A table of maximum gap near the Fermi level and maximum atomic spin moment for point defects in crystals that contain silicon

We start with 13 point defects in crystals that contain silicon. Their maximum gap near the Fermi level and maximum atomic spin moment were calculated with HSE06 in the unnamed plane-wave code, and the table shows the results.

| crystal | crystal structure | defect | max. gap near the Fermi level (eV) | max. spin moment of an atom (μB) |
|---|---|---|---|---|
| MgSiO3 | Pnma | As-doped, cell of 40 atoms | 2.11 | 0.344 |
| In2Si2O7 | C2/m | B-doped, cell of 44 atoms | 2.44 | 0.652 |
| ZrSiO4 | I4_1/amd | C-doped, cell of 36 atoms | 2.72 | 0.909 |
| SiN2 | Pa-3 | W-doped, cell of 48 atoms | 2.33 | 1.086 |
| CaSiO3 | cubic perovskite | H-doped, cell of 40 atoms | 4.03 | 0.119 |
| Cu2SiS3 | Cmc2_1 | Zn-doped, cell of 36 atoms | 1.06 | 0.200 |
| BeSiN2 | Pna2_1 | S-doped, cell of 64 atoms | 3.82 | 0.100 |
| SiGe4SnN8 | I-4 | Ge vacancy, cell of 27 atoms | 1.47 | 0.660 |
| BaSi2 | Pnma | 3.12% Cl | 0.74 | 0.118 |
| CdSiSnO5 | C2/c | Si vacancy, cell of 47 atoms | 1.28 | 0.442 |
| MgSiN2 | Pna2_1 | 12.5% Sb | 1.21 | 0.209 |
| SiO2 | I-42d | 25% Bi | 3.97 | 0.305 |
| ZnAg2SiO4 | Pc | Au-doped, cell of 32 atoms | 1.17 | 0.333 |

In this table the maximum atomic spin moment and the maximum gap near the Fermi level show no clear relation to each other. A similar maximum atomic spin moment does not guarantee a similar maximum gap near the Fermi level. H-doped CaSiO3 has 0.119 μB and BaSi2 with 3.12% Cl has 0.118 μB, yet their maximum gap near the Fermi level values are 4.03 eV and 0.74 eV.